Crystals that contain oxygen: minimum direct gap, formation energy and mean nearest-neighbour distance

For 19 crystals that contain oxygen I calculated the minimum direct gap, formation energy and mean nearest-neighbour distance with WC, using SIESTA, and collected the results in the table below.

| crystal | minimum direct gap (eV) | formation energy (eV/atom) | mean nearest-neighbour distance (Å) |
|---|---|---|---|
| Hf3N2O3 (Cmc2_1) | 3.3 | −2.95 | 2.05 |
| Ba2HfTiO6 (Amm2) | 3.0 | −3.50 | 2.13 |
| Zr3N2O3 (Cmc2_1) | 2.8 | −2.86 | 2.08 |
| LuTaO4 (P-4m2) | 2.6 | −3.32 | 2.08 |
| Zr2SnPb3O9 (Pm) | 2.6 | −2.22 | 2.12 |
| ZrSnPb2O6 (Pmm2) | 2.5 | −2.03 | 2.13 |
| Zr2SnPb3O9 (Cmmm) | 2.5 | −2.18 | 2.20 |
| ZrTiO4 (P-4m2) | 2.4 | −3.32 | 1.99 |
| HfTiO4 (Cmmm) | 2.2 | −3.39 | 1.98 |
| SiPb2O4 (I4/mmm) | 2.1 | −1.78 | 2.05 |
| Ba2SO (R-3m) | 2.1 | −2.53 | 2.89 |
| Cd2SiO4 (I4/mmm) | 1.9 | −1.73 | 1.94 |
| Zn3BeO4 (I-42m) | 1.7 | −1.84 | 1.78 |
| GaCuO2 (R-3m) | 1.6 | −1.38 | 1.88 |
| GeO2 (Pbcn) | 1.3 | −1.61 | 1.89 |
| WO3 (P4/ncc) | 1.0 | −2.24 | 1.84 |
| ZnCdGeO4 (Imma) | 0.5 | −1.42 | 1.98 |
| WO3 (Im-3) | 0.4 | −2.19 | 1.91 |
| Cu7AuO4 (P2/m) | 0.3 | −0.34 | 1.85 |

Looking down the columns, crystals with a larger minimum direct gap usually also show a larger mean nearest-neighbour distance. Compare Hf3N2O3 with Ba2SO. Although Hf3N2O3 has the larger minimum direct gap, 3.3 eV against 2.1 eV, its mean nearest-neighbour distance of 2.05 Å is smaller than that of Ba2SO, 2.89 Å.